Electron affinity and ionisation energy for sheets that contain selenium

Calculated electron affinity and ionisation energy for 7 sheets that contain selenium are given in the table. The calculations used optB86b-vdW as implemented in VASP 6.6.1. Before these calculations, the structures were relaxed with a different method, PBE+D3(BJ).

| crystal | form | electron affinity (eV) | ionisation energy (eV) |
|---|---|---|---|
| MoSe2 | 4 layers | 4.3 | 5.116 |
| GaInSeS | 3 layers | 4.9 | 5.817 |
| InSe | 2 layers | 4.8 | 5.794 |
| WSeS | 3 layers | 4.1 | 5.116 |
| Ga2TeSe | 2 layers | 4.5 | 5.514 |
| HfSe2 | turned 180°, Se over Hf | 5.7 | 6.232 |
| GaInSe2 | 2 layers | 4.6 | 5.692 |

The electron affinity ranges from 4.1 eV for WSeS to 5.7 eV for HfSe2. The ionisation energy and the electron affinity broadly rise together. Crystals with a higher ionisation energy mostly also have a larger electron affinity.